A table of density, longitudinal speed of sound and transverse speed of sound for crystals of space group P3m1

The table below collects the density, longitudinal speed of sound and transverse speed of sound for 10 crystals of space group P3m1, computed with MACE-MPA-0 in MACE 0.3.16.

| crystal | density (g/cm³) | longitudinal speed of sound (km/s) | transverse speed of sound (km/s) |
|---|---|---|---|
| V2Si3C5 | 3.733 | 8.9 | 4.444 |
| AlGa3SbP3 | 4.052 | 5.3 | 2.911 |
| PtSi5SnC5 | 5.668 | 7.1 | 4.018 |
| TiVMoN3 | 6.848 | 7.6 | 3.910 |
| ZrHfSnO6 | 8.011 | 6.8 | 3.431 |
| GdLuO3 | 9.322 | 4.6 | 1.982 |
| Co3Ni2Ru | 9.489 | 6.0 | 3.229 |
| CoCuPd | 9.680 | 5.1 | 2.585 |
| Hf2Nb3VN6 | 9.791 | 6.3 | 3.056 |
| NiCu2Ir | 12.489 | 4.8 | 2.407 |

- Nothing in the table has a transverse speed of sound above that of V2Si3C5, 4.444 km/s, or below that of GdLuO3, 1.982 km/s.
- On the whole, transverse speed of sound and longitudinal speed of sound go up together, in the sense that crystals whose transverse speed of sound is higher mostly have a higher longitudinal speed of sound.
- Take PtSi5SnC5 and TiVMoN3, though. The transverse speed of sound of PtSi5SnC5 is higher, 4.018 km/s to 3.910 km/s, but its longitudinal speed of sound, at 7.1 km/s, is lower than the 7.6 km/s of TiVMoN3.
- If we take just the 3 crystals that contain vanadium, their transverse speed of sound averages 3.803 km/s, against 2.938 km/s for the other crystals.

Some of these crystals exist only on paper, and calculations of this kind cannot tell whether all of them can be made.